Using GPAW with LDA, distance to the site's neighbours and substitution energy were computed for 15 phosphorus-doped crystals, and these values make up the table below.

```
crystal   crystal structure                                                              defect  mean distance to neighbours (Å)  substitution energy (eV)
C                   diamond                                           P-doped, cell of 54 atoms                             1.69                       6.5
TaNbN2                 Pmm2                                           P-doped, cell of 32 atoms                             2.33                       3.5
Zn4SeS3                P3m1                                           P-doped, cell of 32 atoms                             2.27                       2.4
ZrSnS4                 Imma                                           P-doped, cell of 24 atoms                             2.66                       2.3
Mg3SeS2               P-3m1                                           P-doped, cell of 24 atoms                             2.62                       2.3
CdSe            zinc blende                                           P-doped, cell of 32 atoms                             2.45                       1.9
Zr3Si5C8                P-4                                           P-doped, cell of 32 atoms                             1.85                       1.2
SiC                    R-3m                                           P-doped, cell of 28 atoms                             1.84                       0.7
Ge7Sn                  P3m1                                           P-doped, cell of 32 atoms                             2.43                       0.4
SiGe3                  C2/m  P-doped, +1% biaxial strain in the (11-20) plane, cell of 32 atoms                             2.43                       0.3
Si2Ge                  P3m1                                           P-doped, cell of 48 atoms                             2.38                       0.3
Si9Ge                   R3m                                           P-doped, cell of 40 atoms                             2.33                       0.1
Si7Ge                   R3m                                           P-doped, cell of 32 atoms                             2.33                       0.1
Si3Ge2C               I-4m2                                           P-doped, cell of 30 atoms                             2.41                      -2.3
Ti4GeC3               P-43m                                           P-doped, cell of 32 atoms                             2.33                      -2.3
```

The 7 crystals that contain germanium have a mean substitution energy of -0.5 eV. The others average 2.6 eV. Comparing substitution energy with distance to the site's neighbours row by row, no consistent pattern appears.